# Calculated maximum zone-centre phonon frequency without LO shift and density of crystals of space group R-3m

The table lists the maximum zone-centre phonon frequency without LO shift and density of 14 crystals of space group R-3m, calculated with PET-MAD-S 1.6 in UPET.

```
crystal,"max. phonon at Γ, no LO shift (cm⁻¹)",density (g/cm³)
NaBiSe2,169.2,6.0
NaLuSe2,193.7,6.1
Na6ZnGa2,244.9,2.4
BaSrCl2F2,247.3,3.6
AlAuTe2,256.3,8.1
Mg4SiGe,293.1,2.6
MgPb3S4,301.8,6.6
ScGaP2,334.2,4.1
Mg2SeS,348.6,3.5
Zr3Hf2N5,505.8,9.7
NaGaF4,576.8,4.2
ScTiN2,621.3,4.8
Ta2AlC,639.6,11.6
Na6AlGaF12,678.9,3.0
```

In this set, the density does not follow the maximum zone-centre phonon frequency without LO shift in any clear way. Of all entries, Ta2AlC reaches the highest density with 11.6 g/cm³, while Na6ZnGa2 stays at 2.4 g/cm³, the lowest value listed.